### Ionisation energy and net spin moment per atom: calculated values for films with (010) faces

The 6 films with (010) faces in this table are compared by ionisation energy and net spin moment per atom. The calculations used PBEsol and were run in GPAW.

```
crystal         crystal structure    film  ionisation energy (eV)  net moment per atom (μB)
MnSbS2Br(010)                C2/m   5.7 Å                   4.535                      0.93
MnCd2S3(010)                 Imm2  12.1 Å                   5.025                      0.83
MnZnCdTe3(010)               Imm2   6.6 Å                   4.619                      0.83
Na2MnCl4(010)                Pbam  11.8 Å                   5.279                      0.71
CdCoF4(010)                  Cmmm   6.9 Å                   5.412                      0.50
Na2CuF4(010)               P2_1/c  13.8 Å                   5.249                      0.14
```

The net spin moment per atom is largest for MnSbS2Br(010) (0.93 μB) and smallest for Na2CuF4(010) (0.14 μB). Sorted by ionisation energy, the crystals fall roughly into the reverse order by net spin moment per atom. A higher ionisation energy usually comes with a smaller net spin moment per atom. Na2MnCl4(010) and Na2CuF4(010) run against this tendency. Although the ionisation energy of Na2MnCl4(010) is higher, 5.279 eV as against 5.249 eV, its net spin moment per atom (0.71 μB) is larger than that of Na2CuF4(010) (0.14 μB).